Table of change in volume per atom and distance to the site's neighbours for point defects in crystals that contain scandium

The table lists the change in volume per atom and distance to the site's neighbours of 14 point defects in crystals that contain scandium, calculated with PBEsol in VASP 6.6.1.

| crystal | crystal structure | defect | change in volume (%) | mean distance to neighbours (Å) |
|---|---|---|---|---|
| Sc2Al2InN5 | C2/m | S-doped, cell of 30 atoms | 4.072 | 2.4220 |
| YSc3In3N7 | R3m | 14.3% O | 3.073 | 2.5284 |
| ScAlGaN3 | I4mm | Zn-doped, −2% biaxial strain in the (001) plane, cell of 30 atoms | 1.355 | 2.2100 |
| Sc5In2N7 | Immm | Hg-doped, cell of 28 atoms | 0.886 | 2.4019 |
| Sc6GaN7 | Immm | 16.7% Zr | 0.805 | 2.2336 |
| YSc2GaN4 | Pmmm | C-doped, cell of 32 atoms | 0.687 | 2.2826 |
| ScNi5 | P6/mmm | 3.33% Mn | 0.654 | 2.3976 |
| YSc4GaN6 | P2/m | 12.5% Zr | 0.558 | 2.2224 |
| YSc5N6 | P-3m1 | Zr-doped, cell of 36 atoms | 0.182 | 2.2340 |
| Sc2BC2 | I4/mmm | Zr-doped, cell of 25 atoms | 0.051 | 2.3111 |
| ScS | Immm | 12.5% Zr, −0.75% biaxial strain in the (110) plane | 0.019 | 2.5887 |
| ScNi2 | cubic Laves | 12.5% Hf | 0.015 | 2.8490 |
| ScNbSi2O8 | I-4m2 | Ta-doped, cell of 48 atoms | 0.009 | 2.1080 |
| Sc6FeSb2 | P-62m | Ge-doped, cell of 27 atoms | -1.355 | 2.9149 |

Ge-doped Sc6FeSb2 has the largest distance to the site's neighbours in the table (2.9149 Å), and Ta-doped ScNbSi2O8 has the smallest distance to the site's neighbours (2.1080 Å). The distance to the site's neighbours does not follow the change in volume per atom in any clear way. Crystals that contain gallium, 4 in total, average 2.2371 Å in distance to the site's neighbours. The remaining crystals average 2.4756 Å.